# Crystals of space group Fm-3m: band gap, density and mean nearest-neighbour distance

We consider 12 crystals of space group Fm-3m. Their band gap, density and mean nearest-neighbour distance, given in the table, are results of revTPSS calculations carried out in VASP. The mean atomic mass is given for reference. It is determined by the formula rather than by the calculations.

```
crystal	band gap (eV)	density (g/cm³)	mean atomic mass (u)	mean nearest-neighbour distance (Å)
Cs2HfI6	2.27	4.8	134.0	3.14
InPd7	0.00	11.8	107.5	2.77
InCu7	0.00	9.3	70.0	2.61
Ba2ZrPbO6	2.28	7.2	66.9	2.28
NbAlPb2O6	2.41	8.6	63.0	2.10
Ca3In	0.00	3.0	58.8	3.47
Cs2YAgF6	3.37	4.8	57.7	2.43
Ca3Ga	0.00	2.6	47.5	3.39
Ca3Al	0.00	2.0	36.8	3.42
Li3Sb	0.83	3.5	35.6	2.81
Cs2NaAlH6	2.88	3.5	32.2	2.10
Li3Ag	0.00	3.2	32.2	2.78
```

Consider the series Ca3Al 3.42 Å, Ca3Ga 3.39 Å, Ca3In 3.47 Å. Only one element is exchanged, moving down a group, yet the mean nearest-neighbour distance does not change in one direction. On the whole, crystals with a larger mean nearest-neighbour distance have a smaller band gap. Consider, as a counterexample, Cs2HfI6 and InCu7. The mean nearest-neighbour distance is 3.14 Å for Cs2HfI6 and 2.61 Å for InCu7, whereas the band gap is 2.27 eV and 0.00 eV, so the band gap of Cs2HfI6 is larger despite its larger mean nearest-neighbour distance. Consider, too, Cs2YAgF6 and NbAlPb2O6. Here Cs2YAgF6 has the larger mean nearest-neighbour distance, 2.43 Å against 2.10 Å, while its band gap of 3.37 eV is larger than that of NbAlPb2O6 (2.41 eV).

It should be borne in mind that calculations of this kind do not show whether all of these crystals can be made. Some of them exist only on paper.